**Results for films with (11-20) faces that contain aluminium: density of states near the Fermi level and work function**

Below are calculated values of the density of states near the Fermi level and work function for 13 films with (11-20) faces that contain aluminium. The method is r2SCAN, and the program is VASP.

| crystal | crystal structure | film | DOS within 0.2 eV of the Fermi level (states/eV per atom) | work function (eV) |
|---|---|---|---|---|
| AlB2(11-20) | P6/mmm | 6.0 Å | 0.226 | 4.9 |
| Al6Ni2CuPt(11-20) | P3m1 | 8.2 Å | 0.366 | 4.8 |
| Al3NiPt(11-20) | P3m1 | 4.1 Å | 0.610 | 4.8 |
| Al6Cu3Ir(11-20) | P3m1 | 8.3 Å | 0.254 | 4.7 |
| Al3Ni2(11-20) | P-3m1 | 4.0 Å | 0.667 | 4.6 |
| AlCu(11-20) | R-3m | 4.1 Å | 0.592 | 4.6 |
| Al3Cu3Ag(11-20) | R3m | 6.9 Å | 0.344 | 4.2 |
| AlBSb2(11-20) | R3m | 6.0 Å | 0.185 | 4.1 |
| ThAl2(11-20) | P6/mmm | 11.0 Å | 0.580 | 4.1 |
| TiAl2Co(11-20) | R3m | 7.1 Å | 0.800 | 3.8 |
| LaAlSi2(11-20) | P-3m1 | 4.2 Å | 0.459 | 3.8 |
| ThLuAl6(11-20) | P-6m2 | 9.4 Å | 0.485 | 3.8 |
| Hf2AlN(11-20) | P6_3/mmc | 7.9 Å | 0.519 | 3.3 |

The work function ranges from 3.3 eV for Hf2AlN(11-20) to 4.9 eV for AlB2(11-20). The data give no clear trend between the work function and the density of states near the Fermi level.